## The work function and surface energy of films that contain selenium from calculation

For each of 13 films that contain selenium, the table gives the work function and surface energy as calculated with PBE in GPAW 26.7.0.

<table>
<tr><th>crystal</th><th>crystal structure</th><th>film</th><th>work function (eV)</th><th>surface energy (J/m²)</th></tr>
<tr><td>Ni2SeS(11-20)</td><td>P-6m2</td><td>3.6 Å</td><td>4.84</td><td>0.082</td></tr>
<tr><td>Ga2In3Te3Se2(100)</td><td>C2/m</td><td>9.5 Å</td><td>4.32</td><td>0.211</td></tr>
<tr><td>InSe(110)</td><td>rock salt</td><td>6.3 Å</td><td>4.55</td><td>0.274</td></tr>
<tr><td>ScSe(001)</td><td>rock salt</td><td>10.9 Å</td><td>3.26</td><td>0.292</td></tr>
<tr><td>ZnCuSe2(11-20)</td><td>R3m</td><td>7.9 Å</td><td>5.56</td><td>0.355</td></tr>
<tr><td>Pb2TeSe(11-20)</td><td>R-3m</td><td>6.8 Å</td><td>4.42</td><td>0.448</td></tr>
<tr><td>PdTeSe(11-20)</td><td>P3m1</td><td>5.9 Å</td><td>4.98</td><td>0.531</td></tr>
<tr><td>Cd2SeS(11-20)</td><td>R-3m</td><td>5.9 Å</td><td>5.04</td><td>0.609</td></tr>
<tr><td>Co2SeC(100)</td><td>Pmn2_1</td><td>7.0 Å</td><td>5.13</td><td>0.621</td></tr>
<tr><td>NaMo3Se3(0001)</td><td>P6_3/m</td><td>11.3 Å</td><td>4.53</td><td>0.880</td></tr>
<tr><td>RuSe2(100)</td><td>Pnnm</td><td>7.4 Å</td><td>4.83</td><td>1.478</td></tr>
<tr><td>Ta2SeC(11-20)</td><td>P-6m2</td><td>6.4 Å</td><td>3.98</td><td>1.585</td></tr>
<tr><td>Ta2Se(100)</td><td>P4/nmm</td><td>5.0 Å</td><td>3.84</td><td>1.703</td></tr>
</table>

There is no clear trend linking the surface energy to the work function in these results.